### Effective electron mass, band gap and effective hole mass of crystals that contain carbon

This page collects 8 crystals that contain carbon together with their effective electron mass, band gap and effective hole mass, which we calculated with GLLB-SC using GPAW 26.7.0. Before these calculations, all structures were relaxed with PBEsol.

\begin{tabular}{lrrrr}
\hline
crystal & structure & electron mass (mₑ) & band gap (eV) & hole mass (mₑ) \\
\hline
GeC & R-3m & 0.3 & 0.845 & 0.305 \\
SnC & zinc blende & 0.1 & 1.212 & 0.184 \\
Si5SnC6 & P3m1 & 0.4 & 1.638 & 0.626 \\
BaCSIN & P2\_1/m & 1.2 & 5.189 & 0.962 \\
CdCO3 & R-3c & 0.6 & 5.252 & 1.651 \\
BaCO3 & Pnma & 1.3 & 8.069 & 4.204 \\
Cs2LiIrC6N6 & Fm-3m & 1.5 & 8.112 & 2.413 \\
Si3CO8 & C2 & 0.6 & 9.877 & 2.988 \\
\hline
\end{tabular}

On the whole, the band gap follows the effective hole mass: where the effective hole mass is larger, the band gap tends to be larger too. The tendency does not hold for GeC and SnC. Although the effective hole mass of GeC is larger (0.305 mₑ against 0.184 mₑ), its band gap is smaller than that of SnC (0.845 eV against 1.212 eV). Taken as a group, the 3 crystals that contain oxygen have a mean band gap of 7.733 eV, the others one of 3.399 eV. The band gap ranges from 0.845 eV for GeC up to 9.877 eV for Si3CO8.